**Computed maximum shift of a host atom and defect formation energy of selected point defects in crystals that contain silicon**

Listed here are 15 point defects in crystals that contain silicon with their maximum shift of a host atom and defect formation energy. I obtained every value from PET-OMat-S calculations run in UPET.

```
crystal,crystal structure,defect,max. shift of a host atom (Å),defect formation energy (eV)
PdSi,Pnma,"Si-on-Pd antisite, cell of 32 atoms",0.12,1.5
NiPdSi2,Pmn2_1,"Si-on-Pd antisite, cell of 32 atoms",0.12,2.4
CoNiSi4,P4/mmm,"Si-on-Co antisite, cell of 24 atoms",0.13,3.8
CoPtSi2,Pmn2_1,"H interstitial, cell of 33 atoms",0.13,0.6
ZrTi3Si4,Cmc2_1,"Zr vacancy, cell of 31 atoms",0.19,3.3
Si4SnC5,R3m,"C-on-Si antisite (site 3 of 4), cell of 40 atoms",0.22,4.3
Si2GeN4,P1,"Si vacancy (site 8 of 8), cell of 27 atoms",0.25,11.4
HfTaSi2,R-3m,"Ta vacancy, cell of 27 atoms",0.27,1.5
Si2PbC3,P6_3mc,"C-on-Si antisite (site 2 of 2), cell of 36 atoms",0.31,4.5
Si,Cmcm,"H interstitial, +1% biaxial strain in the (11-20) plane, cell of 33 atoms",0.44,1.3
Si5Ge3,Cmm2,"Si vacancy (site 3 of 3), cell of 31 atoms",0.46,3.0
TiSiC2,R3m,"Ti interstitial, cell of 29 atoms",0.56,1.2
BaSi6N8O,Imm2,"Si interstitial, cell of 33 atoms",0.59,4.2
Si5C3,P-43m,"Si interstitial, cell of 33 atoms",1.50,3.0
PdPtSi2,Pmn2_1,"Si interstitial, cell of 33 atoms",1.91,3.3
```

I find the largest value of defect formation energy for the Si vacancy in Si2GeN4, 11.4 eV, and the smallest for the H interstitial in CoPtSi2, 0.6 eV. For these crystals, defect formation energy and maximum shift of a host atom appear unrelated.